### Values of minimum direct gaps for crystals of three elements

Calculations with AM05 in ABINIT 10.8.3 yield the minimum direct gaps of the 8 crystals of three elements in the table. Before these calculations, the structures were relaxed with r2SCAN. No calculation is needed for the mean atomic mass, which follows from the formula.

<table>
<tr><th>crystal</th><th>structure</th><th>mean atomic mass (u)</th><th>minimum direct gap (eV)</th></tr>
<tr><td>HfSnO4</td><td>P4/mmm</td><td>60.20</td><td>0.946</td></tr>
<tr><td>Rb2SnBr6</td><td>Fm-3m</td><td>85.45</td><td>1.248</td></tr>
<tr><td>B2SbP</td><td>P-4m2</td><td>43.59</td><td>0.658</td></tr>
<tr><td>HfSiC2</td><td>P3m1</td><td>57.65</td><td>1.335</td></tr>
<tr><td>ZnSiN2</td><td>R-3m</td><td>30.37</td><td>2.835</td></tr>
<tr><td>NaLi2As</td><td>Heusler</td><td>27.95</td><td>1.613</td></tr>
<tr><td>NaLi2Sb</td><td>Heusler</td><td>39.66</td><td>1.632</td></tr>
<tr><td>TiWO5</td><td>Pm</td><td>44.53</td><td>1.594</td></tr>
</table>

Where the mean atomic mass is higher, the minimum direct gap is mostly smaller. A counterexample is Rb2SnBr6, whose mean atomic mass of 85.45 u is higher than the 43.59 u of B2SbP, while its minimum direct gap, 1.248 eV, is larger than the 0.658 eV found for B2SbP.